**Crystals that contain zirconium: mean nearest-neighbour distance and density**

We start from a table of 9 crystals that contain zirconium. The columns give the mean nearest-neighbour distance and density, which were obtained from PBE calculations run in the unnamed code. Note the difference in kind here: the mean atomic mass comes from the formula alone, not from the calculations.

```
crystal                mean nearest-neighbour distance (Å)  mean atomic mass (u)  density (g/cm³)
Zr2WMoSi4Ge4 (Pmc2_1)                               2.7444                 72.09            7.515
Ce2ZrZnO6 (Fm-3m)                                   2.1903                 53.28            6.618
ZrVCr4C4 (C2/m)                                     1.9944                 39.82            6.284
Zr2Pb2N3Cl3 (Pmm2)                                  2.4511                 74.52            5.854
Zr11VO24 (Pmm2)                                     2.0321                 39.96            5.795
BaSrZr2O6 (P4/mmm)                                  2.2646                 50.34            5.644
Zr2SiGeO8 (Cmm2)                                    1.8897                 34.26            5.218
ZrZnSeC (P3m1)                                      2.1945                 61.90            5.147
Zr2HfGeSe8 (Pmm2)                                   2.5934                 88.78            4.979
```

Reading down the density column, Zr2WMoSi4Ge4 has the highest value at 7.515 g/cm³, and Zr2HfGeSe8 has the lowest at 4.979 g/cm³. There is no obvious tendency linking density and mean atomic mass among these crystals.